### Surface energy, work function, density of states near the Fermi level and mean nearest-neighbour distance of films that contain carbon

Calculated with PBEsol in Quantum ESPRESSO: surface energy, work function, density of states near the Fermi level and mean nearest-neighbour distance of 13 films that contain carbon.

| crystal | crystal structure | film | surface energy (J/m²) | work function (eV) | DOS within 0.2 eV of the Fermi level (states/eV per atom) | mean nearest-neighbour distance (Å) |
|---|---|---|---|---|---|---|
| Zr3CN2(010) | Immm | 6.9 Å | 1.66 | 2.67 | 0.299 | 2.231 |
| TaC(001) | rock salt | 8.9 Å | 1.88 | 3.60 | 0.307 | 2.124 |
| LiC6(10-10) | P6/mmm | 7.5 Å | 4.10 | 5.57 | 0.312 | 1.485 |
| ZrTa2C3(10-10) | P-3m1 | 8.3 Å | 3.93 | 4.50 | 0.339 | 2.086 |
| Ti3CN2(010) | C2/c | 13.5 Å | 3.53 | 3.70 | 0.358 | 2.060 |
| CsC8(10-10) | P6/mmm | 17.2 Å | 2.60 | 2.86 | 0.403 | 1.617 |
| Zr4CN3(010) | C2/m | 8.1 Å | 3.07 | 2.85 | 0.407 | 2.181 |
| Nb4V2C3N3(100) | C2/m | 9.1 Å | 2.54 | 3.88 | 0.448 | 2.038 |
| TaNbC2(11-20) | P-6m2 | 7.4 Å | 2.53 | 4.17 | 0.528 | 2.071 |
| TaMoCN(11-20) | P-6m2 | 5.8 Å | 2.84 | 3.94 | 0.533 | 2.045 |
| TiMo3CN(010) | Imm2 | 4.2 Å | 2.17 | 4.16 | 0.656 | 2.083 |
| Zr3CN(0001) | R-3 | 15.8 Å | 2.98 | 4.64 | 0.685 | 2.210 |
| Ti2InC(11-20) | P6_3/mmc | 6.2 Å | 2.42 | 3.56 | 0.861 | 2.248 |

Ti2InC(11-20) has the highest density of states near the Fermi level in the table, 0.861 states/eV per atom. Zr3CN2(010) has the lowest, 0.299 states/eV per atom. Sorting by density of states near the Fermi level does not bring out any clear order in work function. Averaged over the 3 crystals that contain titanium, the density of states near the Fermi level comes to 0.625 states/eV per atom. Over the others it comes to 0.426 states/eV per atom.